Table of crystals that contain silicon with volume per atom and formation energy

The following table holds volume per atom and formation energy of 8 crystals that contain silicon, as computed with r2SCAN-L in VASP. The column of mean atomic mass comes from the chemical formula alone.

| crystal | volume per atom (Å³) | formation energy (eV/atom) | mean atomic mass (u) |
|---|---|---|---|
| NiPtSi2 (Pmc2_1) | 13.692 | −0.4777 | 77 |
| NiIrSi2 (Pmc2_1) | 13.312 | −0.5203 | 77 |
| TaWSi2C4 (P3m1) | 11.911 | 0.0535 | 59 |
| WMoSi2C4 (P3m1) | 11.545 | 0.1366 | 48 |
| NbWSi2C4 (P3m1) | 11.891 | 0.0651 | 48 |
| CoNiSi2 (Pmc2_1) | 11.830 | −0.4264 | 43 |
| VWSi2C4 (P3m1) | 11.192 | 0.0156 | 42 |
| ZnSiO3 (R-3) | 9.086 | −2.2447 | 28 |

For the volume per atom, NiPtSi2 leads the table with 13.692 Å³, and ZnSiO3 comes last with 9.086 Å³. The table shows the mean atomic mass mostly following the volume per atom: larger volume per atom, higher mean atomic mass. Compare CoNiSi2 with WMoSi2C4: the volume per atom of CoNiSi2 is larger (11.830 Å³ against 11.545 Å³), and still its mean atomic mass is lower, at 43 u against 48 u. The volume per atom climbs steadily down the group: VWSi2C4 11.192 Å³, NbWSi2C4 11.891 Å³, TaWSi2C4 11.911 Å³. Only one element differs between neighbours. Mean volume per atom: 12.945 Å³ for the 3 crystals that contain nickel, 11.125 Å³ for all others.